### Crystals that contain nickel: volume per atom, formation energy and maximum atomic spin moment

For this report I calculated the volume per atom, formation energy and maximum atomic spin moment of 10 crystals that contain nickel, using PBE in VASP, and the results are gathered in the table below. It is worth bearing in mind that volumes from PBE tend to be slightly larger than measured, which makes the densities slightly too low.

```
crystal      structure  volume per atom (Å³)  formation energy (eV/atom)  max. spin moment of an atom (μB)
FeNiPdPt          Pmmm                 13.63                       -0.14                              3.16
CrFe2CoNi8      P4/mmm                 11.07                       -0.04                              2.94
Fe5Co4Ni        P4/mmm                 11.51                       -0.03                              2.80
FeCo4Ni3         P-4m2                 10.98                       -0.02                              2.68
Fe4Ni2Mo6C       Fd-3m                 12.56                       -0.03                              1.56
Nb3Ga4Co8Ni      Pm-3m                 12.84                       -0.24                              0.94
Lu3Ni2Sn2         Pbcm                 21.01                       -0.60                              0.00
La5NiPb3      P6_3/mcm                 32.21                       -0.55                              0.00
Li5Ni9As7          P-6                 13.74                       -0.48                              0.00
La3Ni3Si7         Amm2                 17.61                       -0.76                              0.00
```

There is a general tendency for the formation energy to be lower where the volume per atom is larger. La5NiPb3 goes against this. Its volume per atom is larger than that of La3Ni3Si7 (32.21 Å³ against 17.61 Å³), yet its formation energy is higher (-0.55 eV/atom against -0.76 eV/atom). FeNiPdPt (volume per atom 13.63 Å³) and Li5Ni9As7 (volume per atom 13.74 Å³) are nearly identical in volume per atom but not in formation energy, which is -0.14 eV/atom and -0.48 eV/atom respectively.